Maximum shift of a host atom and gap between filled and empty levels of sulfur interstitials in crystals that contain sulfur

The table below lists the maximum shift of a host atom and gap between filled and empty levels of 7 sulfur interstitials in crystals that contain sulfur. All values were calculated with GFN1-xTB in tblite 0.8.0.

```
crystal   crystal structure                            defect  max. shift of a host atom (Å)  gap between filled and empty levels (eV)
WSeS                  P-6m2  S interstitial, cell of 25 atoms                           1.45                                       0.6
W4Se7S                 P3m1  S interstitial, cell of 37 atoms                           1.50                                       0.6
WMoSe2S2              P-6m2  S interstitial, cell of 25 atoms                           0.65                                       0.8
WMoS4                 P-6m2  S interstitial, cell of 25 atoms                           0.80                                       0.7
WS2                P6_3/mmc  S interstitial, cell of 25 atoms                           0.79                                       1.1
W2SeS3                 P3m1  S interstitial, cell of 25 atoms                           0.74                                       0.9
W2Se3S               Pmn2_1  S interstitial, cell of 25 atoms                           1.53                                       0.6
```

When the crystals were compared, those with a larger maximum shift of a host atom mostly had a smaller gap between filled and empty levels. The trend was broken by the S interstitial in WS2 and the S interstitial in WMoSe2S2: although the maximum shift of a host atom of the S interstitial in WS2 (0.79 Å) was larger than that of the S interstitial in WMoSe2S2 (0.65 Å), its gap between filled and empty levels (1.1 eV) was larger than that of the S interstitial in WMoSe2S2 (0.8 eV). With a maximum shift of a host atom of 0.80 Å, the S interstitial in WMoS4 was almost level with the S interstitial in WS2, which had 0.79 Å. The gap between filled and empty levels of the two, however, was 0.7 eV and 1.1 eV, a clear difference.